# Change in volume per atom and distance to the site's neighbours of lead-doped crystals

All values of change in volume per atom and distance to the site's neighbours in this table come from MACE-MPA-0 calculations performed with MACE on 12 lead-doped crystals.

| crystal | crystal structure | defect | change in volume (%) | mean distance to neighbours (Å) |
|---|---|---|---|---|
| InTlTe2 | I4/mcm | Pb-doped, cell of 32 atoms | -1.38 | 3.628 |
| KI | rock salt | Pb-doped, cell of 32 atoms | -0.91 | 3.448 |
| Ti3Sb | Pm-3n | Pb-doped, cell of 32 atoms | 0.77 | 2.943 |
| Al3InP4 | P-4m2 | Pb-doped, cell of 32 atoms | 0.85 | 2.672 |
| GaSb | zinc blende | Pb-doped, cell of 54 atoms | 1.11 | 2.908 |
| AlGaInN3 | Cm | Pb-doped, cell of 36 atoms | 1.20 | 2.245 |
| WSi2 | I4/mmm | Pb-doped, cell of 48 atoms | 1.82 | 2.800 |
| ZrN | rock salt | Pb-doped, cell of 32 atoms | 2.24 | 2.414 |
| Ga3InN4 | P3m1 | Pb-doped, cell of 32 atoms | 3.51 | 2.207 |
| Cu2O | Pn-3m | Pb-doped, cell of 24 atoms | 4.98 | 2.391 |
| ZnAl2O4 | spinel | Pb-doped, cell of 28 atoms | 5.42 | 2.210 |
| Ba3Na2SrLi2H12 | P-4m2 | Pb-doped, cell of 40 atoms | 8.07 | 2.256 |

With 8.07 %, Pb-doped Ba3Na2SrLi2H12 shows the largest change in volume per atom in the table, while the smallest change in volume per atom, -1.38 %, belongs to Pb-doped InTlTe2. Moving to entries with a larger change in volume per atom, one usually finds that the distance to the site's neighbours is smaller. One deviation concerns Pb-doped Ba3Na2SrLi2H12 and Pb-doped Ga3InN4, where the change in volume per atom is larger for Pb-doped Ba3Na2SrLi2H12 (8.07 %, compared with 3.51 % for Pb-doped Ga3InN4) but the distance to the site's neighbours of Pb-doped Ba3Na2SrLi2H12 (2.256 Å) is larger than that of Pb-doped Ga3InN4 (2.207 Å). A further counterexample is given by Pb-doped ZrN relative to Pb-doped AlGaInN3. Here the larger change in volume per atom belongs to Pb-doped ZrN (2.24 % vs. 1.20 %), and yet Pb-doped ZrN has a larger distance to the site's neighbours, 2.414 Å as opposed to 2.245 Å.